Calculated Fermi velocity and transverse speed of sound of elemental crystals

For 9 elemental crystals, the Fermi velocity and transverse speed of sound are given in the following table. The values were obtained from calculations with AM05 in VASP.

| crystal | structure | mean Fermi velocity (×10⁵ m/s) | transverse speed of sound (km/s) |
|---|---|---|---|
| Fe | fcc | 3.78 | 4.496 |
| Al | fcc | 14.81 | 3.707 |
| Co | hcp | 3.48 | 3.596 |
| Cu | fcc | 10.99 | 2.539 |
| Ca | fcc | 3.63 | 2.296 |
| Hf | P6/mmm | 3.67 | 2.176 |
| Pd | fcc | 2.96 | 2.098 |
| Sr | hcp | 2.65 | 1.579 |
| Sn | I4/mmm | 15.39 | 1.334 |

For Fe, the transverse speed of sound is highest in the table, at 4.496 km/s. For Sn, it is lowest, at 1.334 km/s. If the Fermi velocity and the transverse speed of sound of the crystals are compared, no clear pattern is found.